For 9 crystals of three elements, the table reports the band gaps as calculated with mTASK in VASP. Before these calculations, a relaxation with r2SCAN fixed the crystal structures. The calculations do not produce the mean atomic mass. The formula alone determines it.

```
crystal  structure  band gap (eV)  mean atomic mass (u)
TlCuO2    P6_3/mmc           0.00                    75
CuInS2       P-4m2           0.94                    61
In2AsP       P-4m2           1.17                    84
TlAgSe        Pnma           1.39                   130
Ba2AuAs    Heusler           1.49                   137
Ca3SiS        Imma           1.73                    36
LiTaO2    P6_3/mmc           2.37                    55
MgZn2O3     Cmc2_1           2.99                    34
Ba5SeS4       C2/m           4.18                    89
```

Of all entries, Ba5SeS4 has the largest band gap (4.18 eV) and TlCuO2 the smallest band gap (0.00 eV). In these crystals, the mean atomic mass does not follow the band gap in any clear way.